# Calculated values for crystals that contain carbon, elastic constant C33 and Poisson's ratio

This memo covers 11 crystals that contain carbon. Their elastic constant C33 and Poisson's ratio come from MACE-MPA-0 calculations run in MACE 0.3.16 and are given in the table that follows. The mean atomic mass in the table is not a calculated result. It follows directly from the formula.

| crystal | structure | C33 (GPa) | Poisson's ratio | mean atomic mass (u) |
|---|---|---|---|---|
| HfTiCN | P-6m2 | 472.2 | 0.259 | 63.09 |
| Ti2TaNbC4 | P4/mmm | 661.0 | 0.222 | 52.20 |
| Nb3P2C | P-3m1 | 203.2 | 0.309 | 58.78 |
| Hf4Al3C6 | P6_3/mmc | 373.3 | 0.234 | 66.69 |
| Zr2HfCN2 | I4mm | 533.4 | 0.239 | 66.83 |
| ZrVC2 | R3m | 308.7 | 0.369 | 41.55 |
| TiTa2SiC2 | I4mm | 298.5 | 0.318 | 76.98 |
| Hf5Al2C3 | R-3m | 296.7 | 0.229 | 98.24 |
| ZrTiCN | P4/mmm | 478.7 | 0.229 | 41.28 |
| Si9C5 | R3m | 253.3 | 0.296 | 22.34 |
| Hf3NbC4 | R-3m | 550.0 | 0.224 | 84.55 |

The elastic constant C33 spans a range from 203.2 GPa for Nb3P2C up to 661.0 GPa for Ti2TaNbC4. In most rows, a higher Poisson's ratio is paired with a lower elastic constant C33. Treat this as a tendency, not a rule. When HfTiCN and Hf5Al2C3 are compared, the tendency is reversed: HfTiCN has the higher Poisson's ratio, 0.259 against 0.229, yet its elastic constant C33 is higher, 472.2 GPa against 296.7 GPa. Splitting the table by whether the crystals contain nitrogen gives a mean elastic constant C33 of 494.8 GPa for those 3 crystals and 368.1 GPa for the rest.